Volume per atom, formation energy and density of states near the Fermi level of crystals of space group C2/m

For 12 crystals of space group C2/m, the volume per atom, formation energy and density of states near the Fermi level given here were calculated with PBE+D3(BJ), using VASP 6.6.1. The mean atomic mass in the table is not a result of the calculations but follows directly from the chemical formula.

```
crystal    volume per atom (Å³)  mean atomic mass (u)  formation energy (eV/atom)  DOS within 0.2 eV of the Fermi level (states/eV per atom)
InSbSe3                   25.55                  94.7                     −0.3819                                                        0.2
Ti2VSe4S2                 19.04                  58.5                     −1.0544                                                        0.5
IrTe2                     23.62                 149.1                     −0.3017                                                        0.2
ZrTiPTe2                  22.36                  85.1                     −1.0321                                                        0.5
NbSnS4                    21.00                  56.6                     −0.7565                                                        0.4
VSnS4                     19.51                  49.6                     −0.6364                                                        0.4
Li2N3                      8.76                  11.2                      0.1497                                                        0.1
Nb2PdS6                   18.45                  53.8                     −0.9338                                                        0.2
PtSnSe4                   22.90                 104.9                     −0.3720                                                        0.1
TiSnSe2S2                 22.16                  64.8                     −0.7748                                                        0.3
Sc4Te4SeS                 25.08                  80.1                     −1.3914                                                        0.2
TiSnS4                    20.44                  49.1                     −0.8878                                                        0.2
```

In general, a higher mean atomic mass goes together with a larger volume per atom in this set, although the relation is not strict. An exception is Ti2VSe4S2 compared with TiSnS4: its mean atomic mass is higher, 58.5 u against 49.1 u, yet its volume per atom, 19.04 Å³, is smaller than the 20.44 Å³ of TiSnS4. A mean volume per atom of 23.69 Å³ is found for the 3 entries that contain tellurium, compared with 19.76 Å³ for the rest of the table.